### Point defects in crystals that contain phosphorus compared by defect formation energy, outward shift of the neighbours and maximum shift of a host atom

Here we look at 9 point defects in crystals that contain phosphorus. For each one, the defect formation energy, outward shift of the neighbours and maximum shift of a host atom were computed with PBEsol, using VASP, and the results are collected in the table.

| crystal | crystal structure | defect | defect formation energy (eV) | mean outward shift of neighbours (Å) | max. shift of a host atom (Å) |
|---|---|---|---|---|---|
| GaAlP2 | P-4m2 | Al-on-Ga antisite, cell of 32 atoms | -0.35 | 0.0 | 0.01 |
| In3AsP2 | Pmm2 | In-on-As antisite, cell of 24 atoms | 2.14 | 0.1 | 0.14 |
| Al4In2P5N | Cm | P-on-Al antisite (site 3 of 4), cell of 24 atoms | 2.20 | -0.1 | 0.12 |
| NiSi3P4 | I-42m | Si vacancy (site 1 of 2), cell of 31 atoms | 2.30 | -0.2 | 0.22 |
| Ga3SbAsP | P3m1 | As vacancy, cell of 23 atoms | 2.44 | -0.5 | 1.70 |
| SrCuP | P6_3/mmc | Cu-on-P antisite, cell of 24 atoms | 3.19 | 0.1 | 0.14 |
| NbP2 | C2/m | P vacancy (4-fold site), cell of 35 atoms | 3.23 | -0.2 | 0.20 |
| Al2AsP | P-4m2 | As vacancy, cell of 31 atoms | 3.65 | -0.3 | 0.39 |
| Nb4AsP3 | Pmm2 | P vacancy (site 3 of 3), cell of 31 atoms | 4.49 | 0.0 | 0.06 |

A crystal with a larger outward shift of the neighbours will, more often than not, have a smaller maximum shift of a host atom. The In-on-As antisite in In3AsP2 and the Al-on-Ga antisite in GaAlP2 run against this tendency. The In-on-As antisite in In3AsP2 has the larger outward shift of the neighbours of the two (0.1 Å and 0.0 Å), while its maximum shift of a host atom is larger (0.14 Å and 0.01 Å). For maximum shift of a host atom, the table runs from 0.01 Å for the Al-on-Ga antisite in GaAlP2 up to 1.70 Å for the As vacancy in Ga3SbAsP. The defect energies are for neutral defects, with atoms exchanged with the pure elements.